**Calculated defect formation energy and density of states near the Fermi level of copper interstitials**

Below we give the defect formation energy and density of states near the Fermi level for 9 copper interstitials, as calculated with PBE+D3(BJ) in GPAW.

```
crystal     crystal structure                                                                       defect  defect formation energy (eV)  DOS within 0.4 eV of the Fermi level (states/eV per atom)
ZrHf4TeSe9               P3m1                                            Cu interstitial, cell of 46 atoms                          0.41                                                      0.167
PtSnSe3S                 P3m1                                            Cu interstitial, cell of 25 atoms                          0.75                                                      0.240
PtSeS                    P3m1                                            Cu interstitial, cell of 28 atoms                          1.46                                                      0.277
TaSnS4                   P2/m                                            Cu interstitial, cell of 25 atoms                         -0.08                                                      0.321
Zr2Te3Se                 P3m1                                            Cu interstitial, cell of 25 atoms                          0.27                                                      0.342
ZrTe2               CdI2 type                                            Cu interstitial, cell of 28 atoms                          0.21                                                      0.366
Pt4Te4Se3S               P3m1                                            Cu interstitial, cell of 37 atoms                          1.00                                                      0.378
TiSe2               CdI2 type  Cu interstitial, −3.6% biaxial strain in the (0001) plane, cell of 28 atoms                          0.22                                                      0.379
VSe2                CdI2 type                                            Cu interstitial, cell of 25 atoms                          0.49                                                      0.645
```

The Cu interstitial in VSe2 has the highest density of states near the Fermi level in the table (0.645 states/eV per atom), and the Cu interstitial in ZrHf4TeSe9 has the lowest density of states near the Fermi level (0.167 states/eV per atom). Across the table, the density of states near the Fermi level gives no clear indication of the defect formation energy. With almost equal density of states near the Fermi level, 0.378 states/eV per atom for the Cu interstitial in Pt4Te4Se3S and 0.379 states/eV per atom for the Cu interstitial in TiSe2, the two crystals still differ clearly in defect formation energy: 1.00 eV against 0.22 eV.

We consider only neutral defects, and their energies use the pure elements as reference for added or removed atoms.